**Calculated density of states near the Fermi level, surface energy and work function of films with (110) faces that contain silver**

This table reports calculated density of states near the Fermi level, surface energy and work function for 15 films with (110) faces that contain silver. The calculations were made with PBE in VASP 6.6.1.

\begin{tabular}{lrrrrr}
\hline
crystal & crystal structure & film & DOS within 0.2 eV of the Fermi level (states/eV per atom) & surface energy (J/m²) & work function (eV) \\
\hline
SrAg2(110) & Imma & 6.2 Å & 0.412 & 0.677 & 3.260 \\
Li2AgSn(110) & F-43m & 4.7 Å & 0.417 & 0.630 & 3.767 \\
ScAg2(110) & I4/mmm & 7.6 Å & 0.822 & 1.060 & 3.976 \\
Mg2ZnAg(110) & Heusler & 14.1 Å & 0.343 & 0.743 & 3.979 \\
In2AgSn(110) & P4/mmm & 7.0 Å & 0.459 & 0.377 & 4.014 \\
Ag(110) & fcc & 8.8 Å & 0.294 & 0.862 & 4.207 \\
MgAlAg2(110) & Heusler & 6.9 Å & 0.356 & 0.800 & 4.248 \\
MnGaNiAg(110) & P4mm & 4.0 Å & 0.905 & 1.165 & 4.326 \\
Co2CuAg(110) & P4mm & 7.6 Å & 0.715 & 1.438 & 4.461 \\
Al2CoAg(110) & P4/mmm & 4.1 Å & 0.634 & 1.435 & 4.463 \\
NiCuAgSn(110) & F-43m & 6.7 Å & 0.515 & 0.886 & 4.563 \\
Fe2CoAg(110) & Pmmm & 8.6 Å & 1.038 & 1.537 & 4.638 \\
TaCo2Ag(110) & Heusler & 6.4 Å & 0.895 & 1.983 & 4.699 \\
ZnAgPt2(110) & P4/mmm & 6.1 Å & 0.556 & 1.410 & 4.910 \\
AgIrRu2(110) & Pmmm & 8.9 Å & 1.252 & 1.777 & 4.982 \\
\hline
\end{tabular}

Among these crystals, the surface energy reaches its maximum of 1.983 J/m² for TaCo2Ag(110) and its minimum of 0.377 J/m² for In2AgSn(110). The table shows a general trend of higher surface energies in crystals with larger work functions. MgAlAg2(110) does not fit this tendency: its work function is larger than that of ScAg2(110) (4.248 eV against 3.976 eV), yet its surface energy is lower (0.800 J/m² against 1.060 J/m²). Another case I found runs against the trend as well. For In2AgSn(110) the work function is 4.014 eV and for SrAg2(110) it is 3.260 eV, so In2AgSn(110) has the larger work function. Even so, the surface energy of In2AgSn(110), 0.377 J/m², is lower than that of SrAg2(110), 0.677 J/m².